## Table of defect formation energy and maximum gap near the Fermi level for point defects in crystals that contain selenium

This table holds calculated defect formation energy and maximum gap near the Fermi level for 8 point defects in crystals that contain selenium. The method is r2SCAN, the program GPAW.

| crystal | crystal structure | defect | defect formation energy (eV) | max. gap near the Fermi level (eV) |
|---|---|---|---|---|
| Na3CaYSe4 | P-43m | Y vacancy, cell of 35 atoms | 8.995 | 3.05 |
| Zn4Te2SeS | P-42m | S interstitial, cell of 33 atoms | 0.919 | 1.79 |
| Zn2TeSe | R3m | Te-on-Se antisite, cell of 28 atoms | 0.455 | 1.22 |
| Cd4Se3S | P3m1 | Cd vacancy (site 3 of 4), cell of 31 atoms | 3.799 | 1.20 |
| BeCd3Se2S2 | P3m1 | S vacancy (next to 4 Cd), cell of 31 atoms | 3.107 | 1.20 |
| VCu3Se4 | P-43m | Cu vacancy, cell of 31 atoms | 1.047 | 0.97 |
| Sn4Se5S3 | Cm | S-on-Sn antisite (next to 1 S and 5 Se), cell of 24 atoms | 2.760 | 0.78 |
| ZrSeS | Imma | S vacancy, cell of 23 atoms | 3.443 | 0.70 |

The maximum gap near the Fermi level is largest for the Y vacancy in Na3CaYSe4 and smallest for the S vacancy in ZrSeS, at 3.05 eV and 0.70 eV. Across this table, maximum gap near the Fermi level and defect formation energy are not clearly related.